Table of maximum shift of a host atom and defect formation energy for point defects in crystals that contain indium

PET-OMat-S calculations in UPET give the maximum shift of a host atom and defect formation energy of the 9 point defects in crystals that contain indium listed here.

| crystal | crystal structure | defect | max. shift of a host atom (Å) | defect formation energy (eV) |
|---|---|---|---|---|
| YAlInN3 | P3m1 | Al interstitial, cell of 25 atoms | 0.594 | 4.418 |
| GaInAsP | P3m1 | In vacancy (next to 4 As), cell of 35 atoms | 0.446 | 2.364 |
| Ga5InAs5P | P3m1 | Ga vacancy (site 5 of 5), cell of 35 atoms | 2.184 | 1.790 |
| AlGaInN3 | P3m1 | H interstitial, cell of 25 atoms | 0.148 | 1.311 |
| In7Sb2As5 | Immm | In vacancy (site 3 of 4), cell of 27 atoms | 0.150 | 1.209 |
| GaInAs2 | Cm | In-on-Ga antisite (site 1 of 3), cell of 24 atoms | 0.136 | 0.278 |
| Ga2In2As3P | Fmm2 | As-on-P antisite, −1% biaxial strain in the (010) plane, cell of 32 atoms | 0.080 | 0.158 |
| InCuO2 | R-3m | Cu interstitial, −2% biaxial strain in the (0001) plane, cell of 29 atoms | 0.398 | 2.115 |
| ScZnInO4 | R3m | Zn vacancy, cell of 48 atoms | 0.468 | 5.327 |

The maximum shift of a host atom is largest for the Ga vacancy in Ga5InAs5P and smallest for the As-on-P antisite in Ga2In2As3P, at 2.184 Å and 0.080 Å. Crystals with a higher defect formation energy mostly have a larger maximum shift of a host atom as well. Exceptions exist. For the In vacancy in GaInAsP, the defect formation energy is 2.364 eV and the maximum shift of a host atom 0.446 Å, for the Ga vacancy in Ga5InAs5P they are 1.790 eV and 2.184 Å, so the defect formation energy of the In vacancy in GaInAsP is higher while its maximum shift of a host atom is smaller. Averaged over the 3 crystals that contain phosphorus, the maximum shift of a host atom is 0.903 Å, against 0.316 Å for the others.